### Calculated density of states near the Fermi level, work function and mean nearest-neighbour distance of films with (101) faces

Listed below are 9 films with (101) faces together with their density of states near the Fermi level, work function and mean nearest-neighbour distance. These quantities were computed at the PBEsol level, and the unnamed code was used for all calculations.

```
crystal          crystal structure                     film  DOS within 0.2 eV of the Fermi level (states/eV per atom)  work function (eV)  mean nearest-neighbour distance (Å)
Ni4Mo(101)                    I4/m                   11.9 Å                                                        1.0                 4.8                                2.440
NiRuSi3Ge(101)                   –  13 Å, Ge at the surface                                                        0.3                 4.5                                2.314
W2B(101)                    I4/mcm                    7.2 Å                                                        0.6                 4.4                                2.285
VMo4Si2Ge(101)              I4/mcm                    6.5 Å                                                        0.8                 4.4                                2.516
Ti5Al2Sb8(101)                   –  11 Å, Al at the surface                                                        0.6                 4.1                                2.761
BaMn2P2(101)                I4/mmm                   10.8 Å                                                        0.7                 4.0                                2.421
V2AlFe3(101)                P4/mmm                   10.8 Å                                                        0.7                 3.9                                2.349
Ba2LuCu3O6(101)             P4/mmm                    7.2 Å                                                        0.4                 3.4                                2.005
YScSb(101)                       –    7 Å, Y at the surface                                                        1.7                 3.0                                2.962
```

In most cases, the mean nearest-neighbour distance is larger where the density of states near the Fermi level is higher. An exception is found for Ni4Mo(101) and Ti5Al2Sb8(101). The density of states near the Fermi level of Ni4Mo(101) is higher (1.0 states/eV per atom against 0.6 states/eV per atom), yet its mean nearest-neighbour distance is smaller (2.440 Å against 2.761 Å). Of all entries, YScSb(101) shows the largest mean nearest-neighbour distance (2.962 Å) and Ba2LuCu3O6(101) the smallest (2.005 Å).